Computed minimum direct gap and density for crystals that contain copper

Calculations with revPBE+D3(BJ), carried out in CP2K 2026.2, provide the minimum direct gap and density of the 7 crystals that contain copper listed in the table below.

| crystal | structure | minimum direct gap (eV) | density (g/cm³) |
|---|---|---|---|
| InCuTe2 | I-42d | 0.2 | 6.024 |
| AlCuTe2 | I-42d | 1.4 | 5.390 |
| GaInCu2O4 | P2/m | 0.3 | 6.193 |
| GaCuTe2 | I-42d | 0.5 | 5.984 |
| GaCuS2 | I-42d | 0.9 | 4.498 |
| K5CuSe3 | P-62m | 0.9 | 2.725 |
| Cu2O | Pn-3m | 0.5 | 6.150 |

Crystals with a larger minimum direct gap tend to have a lower density, although the relation is not strict. AlCuTe2 departs from this tendency: its minimum direct gap is larger than that of K5CuSe3 (1.4 eV against 0.9 eV), yet its density is higher (5.390 g/cm³ against 2.725 g/cm³). Among these crystals, the density is highest for GaInCu2O4 (6.193 g/cm³) and lowest for K5CuSe3 (2.725 g/cm³).